## Calculated density, formation energy, volume per atom and minimum direct gap for crystals that contain titanium

Here are 14 crystals that contain titanium. For each I give the density, formation energy, volume per atom and minimum direct gap as I calculated them at the r2SCAN+rVV10 level with the unnamed plane-wave code.

\begin{tabular}{lrrrrr}
\hline
crystal & structure & density (g/cm³) & formation energy (eV/atom) & volume per atom (Å³) & minimum direct gap (eV) \\
\hline
Hf3TiS8 & P-3m1 & 5.4 & -1.7962 & 21.63 & 0.720 \\
ZrTiS4 & P4/nbm & 3.8 & -1.4955 & 19.56 & 0.541 \\
TiSi3O8 & P3m1 & 1.9 & -3.0233 & 18.52 & 4.870 \\
ZrTiCo2Sb2 & P-4m2 & 7.9 & -0.7178 & 17.54 & 1.272 \\
KLaTiO4 & P4/nmm & 4.9 & -3.3263 & 14.02 & 3.040 \\
ZrTi2Pb3O9 & Cmmm & 8.2 & -2.6274 & 12.86 & 2.466 \\
BaTiO3 & P4mm & 6.1 & -3.4921 & 12.79 & 2.631 \\
Ca2ZrTiO6 & P4/mmm & 4.2 & -3.4258 & 12.58 & 3.005 \\
BaSrTi2O6 & Pmm2 & 5.6 & -3.5164 & 12.30 & 2.567 \\
Ba2CaTi3O9 & P-3m1 & 5.5 & -3.4685 & 12.22 & 2.405 \\
Ca2TiSnO6 & Fm-3m & 4.7 & -2.9221 & 12.11 & 3.677 \\
CaTiO3 & R-3 & 3.8 & -3.4568 & 11.99 & 4.163 \\
KLaTi2O6 & I-42m & 5.2 & -3.3815 & 11.78 & 2.350 \\
HfTiO4 & Pmmn & 7.8 & -3.5030 & 10.36 & 2.701 \\
\hline
\end{tabular}

There is a loose tendency for crystals with a larger volume per atom to have a higher formation energy too. An exception I noticed is BaTiO3: its volume per atom of 12.79 Å³ is above the 12.11 Å³ of Ca2TiSnO6, but its formation energy, -3.4921 eV/atom, is lower than the -2.9221 eV/atom I get for Ca2TiSnO6.